The table below lists the work function and mean nearest-neighbour distance of 7 films that contain titanium, calculated with PBEsol in the unnamed plane-wave code.

\begin{tabular}{lrrrr}
\hline
crystal & crystal structure & film & work function (eV) & mean nearest-neighbour distance (Å) \\
\hline
TiN(001) & rock salt & 4.2 Å & 2.6 & 2.037 \\
ZrTiSi2(010) & Pmn2\_1 & 6.7 Å & 2.7 & 2.481 \\
Ti2N(110) & I4\_1/amd & 10.2 Å & 3.3 & 1.997 \\
TiNbAlC(11-20) & P-6m2 & 6.1 Å & 3.5 & 2.215 \\
TiAl2Co3(001) & – & 12 Å, Ti at the surface & 3.8 & 2.423 \\
TiTaC2(11-20) & R-3m & 4.6 Å & 4.1 & 2.128 \\
Ti9S2O7(10-11) & – & 7 Å, S at the surface & 4.4 & 2.012 \\
\hline
\end{tabular}

Within this set, knowing the mean nearest-neighbour distance of a crystal says little about its work function.